Crystals of space group I4/mmm compared by density, maximum zone-centre phonon frequency without LO shift and elastic constant C33

Below are density, maximum zone-centre phonon frequency without LO shift and elastic constant C33 for 14 crystals of space group I4/mmm. All numbers come from PET-OMAD-S calculations run in UPET.

| crystal | density (g/cm³) | max. phonon at Γ, no LO shift (cm⁻¹) | C33 (GPa) |
|---|---|---|---|
| CaAl2 | 2.39 | 254.38 | 73.8 |
| LaCd4 | 7.85 | 169.50 | 88.7 |
| CaCo2Ge2 | 6.46 | 305.40 | 156.6 |
| Ba2CaN2 | 4.52 | 434.03 | 85.8 |
| Ta3NbC4 | 12.95 | 628.69 | 631.8 |
| Cs2Mg5Sn3 | 4.02 | 260.07 | 26.0 |
| Ta4NbC5 | 13.29 | 648.04 | 636.2 |
| HfH2 | 11.78 | 1359.05 | 169.9 |
| TiMo2 | 8.65 | 275.10 | 290.8 |
| V2Se5 | 3.55 | 315.13 | 42.1 |
| SnPb4Te5 | 7.98 | 109.13 | 117.4 |
| Ca2CdH6 | 3.39 | 1350.96 | 65.3 |
| Cd4CCl4 | 5.99 | 457.36 | 88.3 |
| Ba2HfO4 | 7.48 | 524.95 | 187.9 |

The elastic constant C33 ranges from 26.0 GPa for Cs2Mg5Sn3 to 636.2 GPa for Ta4NbC5. The density mostly follows the elastic constant C33: the higher the one, the higher the other, with some exceptions. CaAl2 and Cs2Mg5Sn3 go against this: CaAl2 has the higher elastic constant C33 (73.8 GPa against 26.0 GPa), yet its density is lower, 2.39 g/cm³ against 4.02 g/cm³.